This table lists the bulk modulus, Young's modulus, minimum optical phonon frequency and longitudinal speed of sound of 10 crystals of space group Fmm2. All values were calculated with PET-OMat-S in UPET 0.3.1.

```
crystal,bulk modulus (GPa),Young's modulus (GPa),min. optical phonon at Γ (cm⁻¹),longitudinal speed of sound (km/s)
CoNi3B2,256.83,267.7,132.6,6.919
MnFe3B2,155.45,297.1,132.5,6.569
FeNi3B2,245.68,257.9,99.4,6.864
Ta3NbSi2,210.60,278.0,94.0,5.499
HfTiTaAl9,114.02,203.2,89.3,6.418
TiTaAl9W,126.44,216.2,88.6,6.491
La3Fe4Ru4B6,172.72,177.0,56.5,5.644
In2B2SbP3,72.12,56.2,50.0,4.524
Ni3W4,242.07,212.0,44.0,4.727
Cs2Cu2IBr5,10.74,13.6,19.5,2.008
```

Across the table, a higher minimum optical phonon frequency tends to go with a higher longitudinal speed of sound. Ta3NbSi2 and TiTaAl9W are an example where the tendency fails: the minimum optical phonon frequency of Ta3NbSi2 is higher (94.0 cm⁻¹ against 88.6 cm⁻¹), and still its longitudinal speed of sound, 5.499 km/s, is lower than the 6.491 km/s found for TiTaAl9W. CoNi3B2 has the highest minimum optical phonon frequency in the table, at 132.6 cm⁻¹. The lowest minimum optical phonon frequency belongs to Cs2Cu2IBr5, at 19.5 cm⁻¹.